### Mean nearest-neighbour distance and formation energy for a set of crystals that contain platinum

Calculated mean nearest-neighbour distance and formation energy are given for 13 crystals that contain platinum. The calculations used MACE-MPA-0 and were run in MACE. Mean atomic masses in the table are derived from the formulae, not from the calculations.

| crystal | structure | mean nearest-neighbour distance (Å) | mean atomic mass (u) | formation energy (eV/atom) |
|---|---|---|---|---|
| AuPtSn6Bi2 | C2 | 2.859 | 152.2 | -0.150 |
| Pt2W | Immm | 2.750 | 191.3 | -0.350 |
| VPt2 | Immm | 2.709 | 147.0 | -0.538 |
| Fe2Pt3 | I4/mmm | 2.668 | 139.4 | -0.222 |
| PtRu5 | P-6m2 | 2.648 | 116.7 | 0.025 |
| Al4Pt2W3 | C222 | 2.648 | 116.6 | -0.131 |
| K2PtCl6 | Fm-3m | 2.620 | 54.0 | -1.340 |
| Mn2Ni3Pt3 | P4mm | 2.593 | 108.9 | -0.252 |
| Fe2Ni2Pt | R-3m | 2.526 | 84.8 | -0.007 |
| Pt2Si | antifluorite | 2.478 | 139.4 | -0.729 |
| Fe5Ni3Pt2 | R-3m | 2.476 | 84.5 | 0.008 |
| Ni3Pt5Si8Ge8 | I4/mmm | 2.455 | 81.5 | -0.333 |
| Co3PtSnS2 | R-3m | 2.292 | 79.2 | -0.124 |

The highest formation energy in the table belongs to PtRu5 (0.025 eV/atom), the lowest to K2PtCl6 (-1.340 eV/atom). No clear dependence of the formation energy on the mean nearest-neighbour distance can be read from the table. With almost equal mean nearest-neighbour distances, 2.478 Å for Pt2Si and 2.476 Å for Fe5Ni3Pt2, the two crystals differ clearly in formation energy, at -0.729 eV/atom and 0.008 eV/atom.